Using the unnamed code with r2SCAN, we obtained the density of states near the Fermi level and c-axis Drude plasma energy of 12 crystals of space group P-62m, listed below.

```json
[
  {"crystal": "AlCu5", "DOS within 0.2 eV of the Fermi level (states/eV per atom)": 0.28, "c-axis Drude plasma energy (eV)": 8.82},
  {"crystal": "AlAu5", "DOS within 0.2 eV of the Fermi level (states/eV per atom)": 0.28, "c-axis Drude plasma energy (eV)": 8.65},
  {"crystal": "AlAg5", "DOS within 0.2 eV of the Fermi level (states/eV per atom)": 0.25, "c-axis Drude plasma energy (eV)": 8.53},
  {"crystal": "PtRu2", "DOS within 0.2 eV of the Fermi level (states/eV per atom)": 1.17, "c-axis Drude plasma energy (eV)": 5.94},
  {"crystal": "AlRu5", "DOS within 0.2 eV of the Fermi level (states/eV per atom)": 1.20, "c-axis Drude plasma energy (eV)": 4.32},
  {"crystal": "ScHf5", "DOS within 0.2 eV of the Fermi level (states/eV per atom)": 0.62, "c-axis Drude plasma energy (eV)": 3.14},
  {"crystal": "Ta2NbN3", "DOS within 0.2 eV of the Fermi level (states/eV per atom)": 0.11, "c-axis Drude plasma energy (eV)": 3.12},
  {"crystal": "TaC", "DOS within 0.2 eV of the Fermi level (states/eV per atom)": 0.55, "c-axis Drude plasma energy (eV)": 3.11},
  {"crystal": "Ta2VN3", "DOS within 0.2 eV of the Fermi level (states/eV per atom)": 0.18, "c-axis Drude plasma energy (eV)": 2.94},
  {"crystal": "ScTi5", "DOS within 0.2 eV of the Fermi level (states/eV per atom)": 0.90, "c-axis Drude plasma energy (eV)": 2.63},
  {"crystal": "TaAs", "DOS within 0.2 eV of the Fermi level (states/eV per atom)": 0.34, "c-axis Drude plasma energy (eV)": 2.26},
  {"crystal": "TiO", "DOS within 0.2 eV of the Fermi level (states/eV per atom)": 0.11, "c-axis Drude plasma energy (eV)": 1.94}
]
```

In this table, the c-axis Drude plasma energy and the density of states near the Fermi level show no clear relation. Down a single group of the periodic table, the density of states near the Fermi level goes up and down: AlCu5 0.28 states/eV per atom, AlAg5 0.25 states/eV per atom, AlAu5 0.28 states/eV per atom. With almost equal c-axis Drude plasma energies of 3.14 eV and 3.12 eV, ScHf5 and Ta2NbN3 still differ clearly in density of states near the Fermi level: 0.62 states/eV per atom against 0.11 states/eV per atom.